### Calculated longitudinal speed of sound and density of crystals of space group C2/m

This table gives calculated longitudinal speed of sound and density for 9 crystals of space group C2/m. The calculations used PBEsol and were run in VASP.

| crystal | longitudinal speed of sound (km/s) | density (g/cm³) |
|---|---|---|
| MgTa2O6 | 5.02 | 7.21 |
| LiCo2AgO4 | 5.23 | 6.59 |
| Sb4Te5Se | 3.24 | 6.53 |
| GeO2 | 7.13 | 5.85 |
| Ba2Ag2O3 | 3.56 | 5.80 |
| Sc2Al2InN5 | 8.68 | 5.26 |
| YSc4N5 | 9.23 | 4.76 |
| Sc4AlGaN6 | 9.29 | 4.75 |
| Na2AlCoO4 | 7.99 | 4.34 |

Values of the density extend from 7.21 g/cm³ in the case of MgTa2O6 to 4.34 g/cm³ in the case of Na2AlCoO4. In most cases, a crystal with a higher density than another has the lower longitudinal speed of sound of the two. Compared with Sb4Te5Se, MgTa2O6 has a higher density (7.21 g/cm³ versus 6.53 g/cm³) but a higher longitudinal speed of sound (5.02 km/s versus 3.24 km/s), contrary to the general pattern. Calculations of this kind do not show whether all of these crystals can be made, and some of them exist only on paper.